**Maximum atomic spin moment, mean nearest-neighbour distance and work function computed for films with (100) faces**

12 films with (100) faces were calculated with PBEsol in the unnamed plane-wave code. The table gives their maximum atomic spin moment, mean nearest-neighbour distance and work function.

<table>
<tr><th>crystal</th><th>crystal structure</th><th>film</th><th>max. spin moment of an atom (μB)</th><th>mean nearest-neighbour distance (Å)</th><th>work function (eV)</th></tr>
<tr><td>Co5Si3Ge2(100)</td><td>C2/m</td><td>17.9 Å</td><td>0.5</td><td>2.3129</td><td>4.769</td></tr>
<tr><td>Ni5Pd(100)</td><td>C2/m</td><td>7.5 Å</td><td>0.8</td><td>2.3900</td><td>4.660</td></tr>
<tr><td>CoCu4(100)</td><td>C2/m</td><td>10.9 Å</td><td>1.6</td><td>2.4584</td><td>4.779</td></tr>
<tr><td>CaFe2As2(100)</td><td>I4/mmm</td><td>5.9 Å</td><td>1.7</td><td>2.4110</td><td>3.856</td></tr>
<tr><td>Co4Pd3(100)</td><td>C2/m</td><td>5.2 Å</td><td>1.9</td><td>2.4637</td><td>4.768</td></tr>
<tr><td>YMnSi(100)</td><td>P4/nmm</td><td>3.9 Å</td><td>2.0</td><td>2.5019</td><td>3.301</td></tr>
<tr><td>MnP(100)</td><td>Pnma</td><td>7.7 Å</td><td>2.0</td><td>2.2558</td><td>4.900</td></tr>
<tr><td>CoRh(100)</td><td>C2/m</td><td>4.2 Å</td><td>2.0</td><td>2.4379</td><td>5.172</td></tr>
<tr><td>Ba2CoAg2Se2O2(100)</td><td>I4/mmm</td><td>4.0 Å</td><td>2.2</td><td>2.3441</td><td>2.746</td></tr>
<tr><td>VMnO4(100)</td><td>Cmmm</td><td>9.4 Å</td><td>2.4</td><td>1.8277</td><td>6.308</td></tr>
<tr><td>MgMnGe(100)</td><td>P4/nmm</td><td>9.6 Å</td><td>2.6</td><td>2.5297</td><td>4.308</td></tr>
<tr><td>Fe4Ni(100)</td><td>–</td><td>12 Å, Fe at the surface</td><td>2.7</td><td>2.3804</td><td>4.245</td></tr>
</table>

The maximum atomic spin moment is largest for Fe4Ni(100) at 2.7 μB and smallest for Co5Si3Ge2(100) at 0.5 μB. Maximum atomic spin moment and work function look unrelated across these entries. For the remaining entries the mean maximum atomic spin moment is 1.7 μB, against 2.2 μB for the 4 that contain manganese.